# Distance to the site's neighbours and change in volume per atom of selenium-doped crystals that contain arsenic: calculated values

The distance to the site's neighbours and change in volume per atom of 11 selenium-doped crystals that contain arsenic have been calculated with LDA, using CP2K. The results are collected in the following table.

| crystal | crystal structure | defect | mean distance to neighbours (Å) | change in volume (%) |
|---|---|---|---|---|
| In3AsPN | P3m1 | Se-doped, cell of 24 atoms | 2.651 | 1.472 |
| In2AsP | P3m1 | Se-doped, cell of 36 atoms | 2.723 | 1.335 |
| AlAs | wurtzite | Se-doped, cell of 36 atoms | 2.523 | 0.153 |
| CdGeAs2 | I-42d | Se-doped, cell of 32 atoms | 2.614 | 0.909 |
| Y2AsBr3 | P4/mmm | Se-doped, cell of 24 atoms | 2.861 | -0.076 |
| Al2SbAs | R3m | Se-doped, cell of 28 atoms | 2.532 | -1.715 |
| Al4AsP3 | Pm | Se-doped, cell of 32 atoms | 2.521 | 0.822 |
| AlIn3BiAs3 | Amm2 | Se-doped, cell of 32 atoms | 2.667 | -1.158 |
| Al3Ga4BAs4N4 | P3m1 | Se-doped, cell of 32 atoms | 2.381 | 0.596 |
| In3AsP2 | P3m1 | Se-doped, cell of 24 atoms | 2.715 | 2.269 |
| Al2AsP | P3m1 | Se-doped, cell of 32 atoms | 2.515 | 0.677 |

The change in volume per atom ranges from -1.715 % for Se-doped Al2SbAs to 2.269 % for Se-doped In3AsP2. Across these crystals, the change in volume per atom gives no clear indication of the distance to the site's neighbours. Among the crystals, 5 contain phosphorus. Their mean change in volume per atom is 1.315 %, against -0.215 % for the remainder.